**Effective hole mass and elastic constant C12 of crystals that contain indium**

For each of 16 crystals that contain indium, the table shows the effective hole mass and elastic constant C12. These are calculated values (PBE+D3(BJ), the unnamed code).

```json
[
  {"crystal": "InSe", "structure": "R3m", "hole mass (mₑ)": 0.104, "C12 (GPa)": 20.56},
  {"crystal": "In4Se3S", "structure": "R3m", "hole mass (mₑ)": 0.114, "C12 (GPa)": 21.48},
  {"crystal": "Ga3InTeSe3", "structure": "P3m1", "hole mass (mₑ)": 0.135, "C12 (GPa)": 21.24},
  {"crystal": "GaInSe2", "structure": "P6_3mc", "hole mass (mₑ)": 0.141, "C12 (GPa)": 21.63},
  {"crystal": "GaInSe2", "structure": "P-3m1", "hole mass (mₑ)": 0.143, "C12 (GPa)": 21.77},
  {"crystal": "GaIn3Se3S", "structure": "P3m1", "hole mass (mₑ)": 0.150, "C12 (GPa)": 22.97},
  {"crystal": "In4Se3S", "structure": "P3m1", "hole mass (mₑ)": 0.153, "C12 (GPa)": 21.38},
  {"crystal": "In2SeS", "structure": "P-6m2", "hole mass (mₑ)": 0.174, "C12 (GPa)": 22.47},
  {"crystal": "In2SeS", "structure": "P-3m1", "hole mass (mₑ)": 0.185, "C12 (GPa)": 22.40},
  {"crystal": "GaInSeS", "structure": "R3m", "hole mass (mₑ)": 0.229, "C12 (GPa)": 23.92},
  {"crystal": "InS", "structure": "P6_3/mmc", "hole mass (mₑ)": 0.257, "C12 (GPa)": 24.65},
  {"crystal": "Ga3InSe2S2", "structure": "P3m1", "hole mass (mₑ)": 0.284, "C12 (GPa)": 24.75},
  {"crystal": "Ga2In2Te3S", "structure": "R3m", "hole mass (mₑ)": 0.338, "C12 (GPa)": 22.01},
  {"crystal": "Ga3InSeS3", "structure": "P3m1", "hole mass (mₑ)": 0.339, "C12 (GPa)": 25.89},
  {"crystal": "GaInS2", "structure": "P-6m2", "hole mass (mₑ)": 0.367, "C12 (GPa)": 26.13},
  {"crystal": "Ga3InS4", "structure": "P3m1", "hole mass (mₑ)": 0.377, "C12 (GPa)": 28.16}
]
```

Ga3InS4 has the largest effective hole mass in the table, at 0.377 mₑ. InSe has the smallest effective hole mass, at 0.104 mₑ. On the whole, the elastic constant C12 and the effective hole mass rise together, though not in every case.

The tendency does not hold for GaIn3Se3S and Ga2In2Te3S. With 22.97 GPa, GaIn3Se3S has a higher elastic constant C12 than Ga2In2Te3S (22.01 GPa), while its effective hole mass, 0.150 mₑ, is smaller than that of Ga2In2Te3S (0.338 mₑ). Crystals that contain selenium (12 of them) average 0.179 mₑ in effective hole mass, against 0.335 mₑ for the remainder. GaInSe2 (P-3m1) and Ga2In2Te3S have nearly the same elastic constant C12 (21.77 GPa and 22.01 GPa) but clearly different effective hole mass (0.143 mₑ and 0.338 mₑ).

Whether every one of these crystals can actually be made is beyond what these calculations show. Some exist only on paper.